The density, shear modulus and Grüneisen parameter of crystals of three elements

Using UPET 0.3.1 and PET-OMAD-S, we obtained the density, shear modulus and Grüneisen parameter of 9 crystals of three elements, listed in the table that follows.

\begin{tabular}{lrrrr}
\hline
crystal & structure & density (g/cm³) & shear modulus (GPa) & Grüneisen parameter at 300 K \\
\hline
TaNbIr6 & Fm-3m & 20.241 & 198 & 2.1 \\
BaLiP & P6\_3/mmc & 3.913 & 28 & 1.5 \\
NiCu2Hg & P4/mmm & 12.252 & 51 & 2.3 \\
Y3ZrB8 & P6/mmm & 5.426 & 159 & 1.5 \\
GaAlSb2 & P3m1 & 4.900 & 26 & 0.5 \\
ZnGeAs2 & I-42d & 5.327 & 37 & 0.8 \\
GaB3As4 & P-43m & 5.311 & 76 & 0.8 \\
AgGaS2 & I-42d & 4.788 & 20 & 0.7 \\
Na4I3Br & Pm-3m & 3.660 & 9 & 2.0 \\
\hline
\end{tabular}

Of all the entries, TaNbIr6 reaches the highest density (20.241 g/cm³), while Na4I3Br has the lowest density (3.660 g/cm³). The shear modulus and the density largely go together in this set: a higher shear modulus usually comes with a higher density. Compare BaLiP and GaAlSb2. BaLiP has the higher shear modulus, 28 GPa against 26 GPa, yet the density of BaLiP, at 3.913 g/cm³, is lower than the 4.900 g/cm³ of GaAlSb2.